Using VASP with PBEsol, I calculated the volume per atom, formation energy and density of 13 crystals of space group P-6m2 that contain nitrogen, and these are the values. The mean atomic mass requires no calculation beyond the formula itself.

| crystal | volume per atom (Å³) | mean atomic mass (u) | formation energy (eV/atom) | density (g/cm³) |
|---|---|---|---|---|
| Nb4BP2N | 13.5 | 57 | -0.986 | 7.1 |
| Re3N | 12.1 | 143 | -0.140 | 19.6 |
| Nb2VCN2 | 10.1 | 46 | -0.948 | 7.6 |
| Ti4MoN5 | 9.6 | 36 | -1.458 | 6.2 |
| Ba6NaLiN2 | 40.4 | 88 | -0.309 | 3.6 |
| Ba6LiBiN2 | 34.5 | 107 | -0.597 | 5.1 |
| NbRuBr2N2 | 17.1 | 64 | 0.021 | 6.2 |
| CrMo2SiN4 | 8.9 | 41 | -0.433 | 7.7 |
| K10IN3 | 36.3 | 40 | 0.170 | 1.8 |
| GaInN2 | 13.1 | 53 | -0.018 | 6.7 |
| TaW4N5 | 10.2 | 99 | -0.498 | 16.0 |
| Ti4TaN5 | 9.8 | 44 | -1.558 | 7.5 |
| Sc2WN2O2 | 12.0 | 48 | -1.840 | 6.6 |

Most crystals with a higher density have a smaller volume per atom. Compared with Ti4MoN5, Re3N has a higher density (19.6 g/cm³ against 6.2 g/cm³) and still a volume per atom that is larger (12.1 Å³ against 9.6 Å³). I find Re3N denser than Ti4MoN5, although its volume per atom is larger. The explanation is the mean atomic mass, which is 143 u for Re3N and 36 u for Ti4MoN5. Of all entries, Ba6NaLiN2 shows the largest volume per atom, at 40.4 Å³, while the smallest volume per atom belongs to CrMo2SiN4, at 8.9 Å³.